# Computed band gaps of selected crystals of space group C2

This table collects calculated band gaps for 7 crystals of space group C2, obtained with HSE06 in the unnamed plane-wave code. The crystal structures had been relaxed with r2SCAN before these calculations. The column for mean atomic mass follows from the formula of each crystal and does not depend on the calculations.

| crystal | mean atomic mass (u) | band gap (eV) |
|---|---|---|
| Ga4Co6Ge3Sn | 69 | 0.00 |
| AuSnAs | 130 | 0.23 |
| CaMg5N4 | 22 | 2.11 |
| InPSe2S2 | 61 | 2.87 |
| Li2Ga2Se3S | 53 | 3.39 |
| Li2Ga2SeS3 | 41 | 3.91 |
| Li4TiCO6 | 15 | 6.08 |

As a tendency, the mean atomic mass decreases as the band gap increases, so crystals with a larger band gap mostly show a lower mean atomic mass. Li2Ga2Se3S goes against this tendency: its band gap is larger than that of CaMg5N4 (3.39 eV against 2.11 eV), yet its mean atomic mass is higher (53 u against 22 u).